## Debye temperature, mean nearest-neighbour distance and elastic constant C13 for a set of crystals of space group P3m1 that contain nitrogen

Using UPET 0.3.1 with PET-OMat-S, we calculated the Debye temperature, mean nearest-neighbour distance and elastic constant C13 of 9 crystals of space group P3m1 that contain nitrogen. Here are the numbers.

| crystal | elastic Debye temperature (K) | mean nearest-neighbour distance (Å) | C13 (GPa) |
|---|---|---|---|
| HfTiMoN3 | 456 | 2.168 | 233.56 |
| HfTaVN3 | 460 | 2.166 | 217.85 |
| NbW3CN3 | 525 | 2.185 | 209.26 |
| Zr2TiMoN4 | 638 | 2.234 | 167.42 |
| HfTi2CN2 | 669 | 2.175 | 150.62 |
| TiMoN | 549 | 2.087 | 147.73 |
| Hf2VCN2 | 556 | 2.181 | 133.57 |
| Al4GaIn7N12 | 483 | 2.015 | 73.73 |
| Cu2NCl | 281 | 2.007 | 24.03 |

There is a tendency for a higher Debye temperature to come with a larger mean nearest-neighbour distance, with some exceptions. For HfTi2CN2 against NbW3CN3 it works the other way: the higher Debye temperature belongs to HfTi2CN2 (669 K against 525 K), but the mean nearest-neighbour distance of HfTi2CN2 is smaller (2.175 Å against 2.185 Å). A further exception shows up for TiMoN and HfTiMoN3. With 549 K against 456 K, TiMoN has the higher Debye temperature of the two, while its mean nearest-neighbour distance (2.087 Å) is smaller than that of HfTiMoN3 (2.168 Å). If we take only the 4 crystals that contain titanium, the mean Debye temperature is 578 K. For the rest it is 461 K. The highest Debye temperature in the table belongs to HfTi2CN2 (669 K), and the lowest to Cu2NCl (281 K).